## Change in volume per atom, distance to the site's neighbours and maximum gap near the Fermi level of point defects in crystals that contain zinc

The table that follows gathers 9 point defects in crystals that contain zinc together with their change in volume per atom, distance to the site's neighbours and maximum gap near the Fermi level. The values are not measured but calculated, with PBE as implemented in Quantum ESPRESSO.

| crystal | crystal structure | defect | change in volume (%) | mean distance to neighbours (Å) | max. gap near the Fermi level (eV) |
|---|---|---|---|---|---|
| Mg5ZnO6 | P31m | 20% Ga | 2.9 | 1.94 | 2.256 |
| ZnS | P6_3mc | 6.25% Ga | 1.2 | 2.46 | 1.636 |
| MgZnO2 | P3m1 | 16.7% F | 5.8 | 2.21 | 1.635 |
| Zn2SeS | Pmn2_1 | 25% As | 1.8 | 2.43 | 1.011 |
| ZnTe | zinc blende | Ag-doped, cell of 32 atoms | 0.4 | 2.76 | 1.009 |
| ZnCdSeS | R3m | 25% P | -0.5 | 2.40 | 0.774 |
| Zn3HgSeS3 | P3m1 | Li-doped, cell of 32 atoms | -2.7 | 2.44 | 0.645 |
| MgZn2CdO4 | Pm | 6.25% F | 1.6 | 2.24 | 0.615 |
| Zn5CdO6 | P3m1 | Li-doped, cell of 36 atoms | -0.9 | 2.03 | 0.419 |

On the whole, crystals with a larger maximum gap near the Fermi level also have a larger change in volume per atom, although the rule is not without exceptions. A counterexample: ZnS with 6.25% Ga (maximum gap near the Fermi level 1.636 eV, change in volume per atom 1.2 %) and Zn2SeS with 25% As (maximum gap near the Fermi level 1.011 eV, change in volume per atom 1.8 %). The maximum gap near the Fermi level of ZnS with 6.25% Ga is larger, yet its change in volume per atom is smaller. I find another exception in Ag-doped ZnTe and MgZn2CdO4 with 6.25% F. With a maximum gap near the Fermi level of 1.009 eV, Ag-doped ZnTe exceeds MgZn2CdO4 with 6.25% F (0.615 eV), but the change in volume per atom of Ag-doped ZnTe, 0.4 %, is smaller than the 1.6 % found for MgZn2CdO4 with 6.25% F. If I take only the 3 crystals that contain magnesium, the mean change in volume per atom comes to 3.4 %. The remaining crystals give a mean of -0.1 %.